Table: formation energy, volume per atom and elastic constant C12 of crystals that contain hafnium

For 16 crystals that contain hafnium, the formation energy, volume per atom and elastic constant C12 were calculated with SevenNet-0+D3(BJ) using SevenNet. The results are tabulated below. Whether every one of these crystals can actually be made was not settled by the calculations, and some are known only on paper.

| crystal | structure | formation energy (eV/atom) | volume per atom (Å³) | C12 (GPa) |
|---|---|---|---|---|
| Hf3Se2S4 | P-3m1 | -1.5870 | 22.21 | 36.4 |
| SrCaHf2O6 | P4/mmm | -3.4260 | 13.80 | 81.0 |
| ZrHfGe2O8 | I-4m2 | -2.6368 | 11.87 | 85.8 |
| Zr3HfS8 | I-42m | -1.5483 | 20.11 | 87.6 |
| ZrHf2SnS8 | I-42m | -1.2971 | 20.20 | 93.7 |
| Hf2SiSnO8 | I-4m2 | -2.8555 | 12.00 | 116.0 |
| Y4HfGe3O14 | R-3m | -2.9630 | 11.72 | 128.4 |
| Mg2HfGeO6 | R3 | -2.7529 | 10.66 | 131.3 |
| Y4HfSi3O14 | R-3m | -3.3136 | 10.90 | 147.4 |
| HfCdO3 | R3c | -2.6183 | 12.87 | 148.4 |
| HfSi6C7 | R3m | -0.2692 | 10.96 | 156.7 |
| Hf5SiN8 | F-43m | -1.6589 | 12.20 | 159.3 |
| ZrHfGe2O8 | I-4 | -2.6792 | 10.52 | 171.5 |
| ZrHfTiGeO8 | I-4 | -3.0056 | 10.62 | 176.5 |
| ZrHfSiGeO8 | I-4 | -2.9327 | 10.17 | 178.3 |
| HfSi5N8 | F-43m | -1.1112 | 9.16 | 274.8 |

At the top of the range for elastic constant C12 stood HfSi5N8 with 274.8 GPa, and at the bottom stood Hf3Se2S4 with 36.4 GPa. A larger volume per atom tended to go with a lower elastic constant C12 in this table. Against this tendency, the elastic constant C12 of Hf5SiN8 (159.3 GPa) was higher than that of Mg2HfGeO6 (131.3 GPa), even though Hf5SiN8 had the larger volume per atom (12.20 Å³ against 10.66 Å³). The mean elastic constant C12 was 72.6 GPa among the 3 crystals that contain sulfur and 150.4 GPa among the rest.